Listed below are the density, lattice parameter c and band gap of 6 crystals of space group P4/mnc, as calculated with r2SCAN in VASP.

| crystal | density (g/cm³) | c (Å) | band gap (eV) |
|---|---|---|---|
| K2SnI6 | 4.2 | 12.2464 | 0.9 |
| K2PbBr6 | 4.1 | 11.3140 | 1.0 |
| K2TeBr6 | 3.7 | 11.1427 | 2.4 |
| K2SnBr6 | 3.8 | 11.0590 | 2.0 |
| K2GeBr6 | 3.7 | 10.8366 | 1.3 |
| K2SnCl6 | 2.7 | 10.3222 | 3.3 |

K2SnI6 has the largest lattice parameter c of all entries (12.2464 Å), while K2SnCl6 has the smallest (10.3222 Å). On the whole, a larger lattice parameter c tends to come with a higher density. An exception: K2TeBr6 has a lattice parameter c of 11.1427 Å and K2SnBr6 one of 11.0590 Å, so the lattice parameter c of K2TeBr6 is larger. Even so, the density of K2TeBr6 (3.7 g/cm³) is lower than that of K2SnBr6 (3.8 g/cm³). Going down the group in the series K2GeBr6 10.8366 Å, K2SnBr6 11.0590 Å, K2PbBr6 11.3140 Å, the lattice parameter c rises at every step.